The table covers 19 crystals that contain molybdenum. Each row gives density and elastic constant C13 as calculated with PET-OMat-S+D3(BJ), using UPET.

| crystal | structure | density (g/cm³) | C13 (GPa) |
|---|---|---|---|
| Al6MoO12 | R-3 | 4.3 | 162 |
| Na2MoSnO6 | R-3 | 5.0 | 87 |
| CdMoSiO6 | P312 | 5.4 | 73 |
| TaVMo2O11 | R3m | 4.4 | 38 |
| MoTeS | R3m | 7.0 | 27 |
| ZrMo2O8 | P-3m1 | 3.7 | 21 |
| WMoTe4 | P-6m2 | 9.0 | 21 |
| MoTeSe | P-6m2 | 7.7 | 20 |
| WMoTe2Se2 | P-6m2 | 8.7 | 18 |
| MoTeSe | P6_3mc | 7.7 | 17 |
| Mo4Te3Se4S | P3m1 | 7.3 | 17 |
| Mo4Te2Se3S3 | P3m1 | 6.8 | 17 |
| Mo4Te4Se3S | P3m1 | 7.5 | 16 |
| MoSe2 | P6_3/mmc | 7.1 | 16 |
| Mo4Te3Se5 | P3m1 | 7.6 | 15 |
| MoSeS | P-3m1 | 6.2 | 14 |
| WMo3Se2S6 | P-6m2 | 6.3 | 14 |
| WMo3S8 | P-6m2 | 5.8 | 11 |
| V2WMoO10 | P-4 | 4.7 | 6 |

Between the elastic constant C13 and the density, this table shows no clear relation. Al6MoO12 has the highest elastic constant C13 in the table, 162 GPa, and V2WMoO10 the lowest, 6 GPa.